### Computed bulk modulus, effective electron mass and shear modulus of crystals that contain silicon

Below are 15 crystals that contain silicon. For each, the bulk modulus, effective electron mass and shear modulus were calculated with PBEsol, using VASP 6.6.1.

\begin{tabular}{lrrrr}
\hline
crystal & structure & bulk modulus (GPa) & electron mass (mₑ) & shear modulus (GPa) \\
\hline
Si3PbC4 & P3m1 & 180 & 0.341 & 129 \\
SnSiO4 & C222\_1 & 10 & 0.538 & 16 \\
Li2CdSiO4 & C2/m & 106 & 0.437 & 38 \\
Ca6Si2SO & C2/m & 51 & 0.223 & 23 \\
Mg2SiSnO6 & Cm & 96 & 0.403 & 45 \\
ZrSiGe4N8 & R3m & 229 & 0.233 & 113 \\
TiSi2C3 & P6\_3mc & 199 & 0.906 & 85 \\
AlIn2Si3C3N3 & P31m & 185 & 0.283 & 113 \\
ScAuSi & half-Heusler & 118 & 0.634 & 50 \\
ZrSi2GeO8 & C2/m & 253 & 0.831 & 137 \\
Mg3Si2GeN6 & P31m & 152 & 0.247 & 79 \\
Ag2SiF6 & Fm-3m & 45 & 0.472 & 9 \\
Cd4SiSnO8 & F-43m & 149 & 0.195 & 39 \\
MgSiS3 & R-3 & 85 & 0.485 & 45 \\
SiSnS4 & I-4 & 19 & 0.409 & 12 \\
\hline
\end{tabular}

At the top of the range lies TiSi2C3, with an effective electron mass of 0.906 mₑ. At the bottom lies Cd4SiSnO8, with 0.195 mₑ. Here the effective electron mass does not follow the shear modulus in any clear way.

These calculations cannot tell us whether every crystal listed can be made. Some are known only on paper.